Bulk modulus and Debye temperature for a set of crystals of three elements

This table gives bulk modulus and Debye temperature for 18 crystals of three elements. None of these values are measured. They come from LDA calculations carried out in SIESTA.

```
crystal,bulk modulus (GPa),elastic Debye temperature (K)
ZrHf3N4 (Pm-3m),302.2,557
BaAg2S2 (P-3m1),76.4,225
YAlAs2 (P4/mmm),81.5,341
Li2AlPt (F-43m),98.9,340
KLiSe (P4/nmm),31.6,289
Rb3TaO8 (I-42m),47.9,266
Cd2TeSe (R3m),53.6,168
Pb3Te2Se (P-3m1),52.7,198
NaTaO2 (P6_3/mmc),183.0,556
GaCuO2 (P6_3/mmc),173.1,444
CaSn3Te4 (Pm-3m),51.1,227
ZnGeAs2 (I-42d),69.6,317
Al4As3P (P-43m),78.2,418
GaAuTe2 (I-42d),61.1,173
Ga2TeS (R-3m),67.2,247
V4CN3 (Cmmm),345.3,899
InBP2 (P-4m2),105.5,462
LiGa2Ni (Heusler),118.0,400
```

Crystals with a higher bulk modulus mostly have a higher Debye temperature as well, though this is a tendency and not a strict rule. The trend does not hold for GaAuTe2 and KLiSe. The bulk modulus is 61.1 GPa for GaAuTe2 and 31.6 GPa for KLiSe, while the Debye temperature is 173 K and 289 K respectively, so the Debye temperature of GaAuTe2 is lower. If we separate out the 3 crystals that contain selenium, their mean bulk modulus comes to 46.0 GPa, against 123.9 GPa for the rest.